### Lattice parameter c and shear modulus of crystals of space group I-4

The values of lattice parameter c and shear modulus shown here for 11 crystals of space group I-4 were obtained from calculations with HSE06, run in VASP 6.6.1.

```
crystal	c (Å)	shear modulus (GPa)
Cd2SiGeP4	10.65	42
Mg2SiPbP4	11.06	32
Al2CuAuSe4	11.12	25
Ga2CuAgSe4	11.15	25
GaInCdSiAs4	11.33	37
Mg2SiSnAs4	11.33	29
Ga4Si2SeS	11.38	39
CaMgInAgSe4	11.83	11
Al2CuAgTe4	12.10	22
Cd4TeSeS2	12.21	17
AlCdAgHgTe4	12.62	16
```

On the whole, shear modulus and lattice parameter c move in opposite directions here: where the shear modulus is higher, the lattice parameter c is mostly smaller. A departure from this pattern is seen for Ga4Si2SeS and Al2CuAuSe4. Their shear moduli are 39 GPa and 25 GPa, so Ga4Si2SeS has the higher shear modulus, but the lattice parameters c are 11.38 Å and 11.12 Å, so the lattice parameter c of Ga4Si2SeS is larger.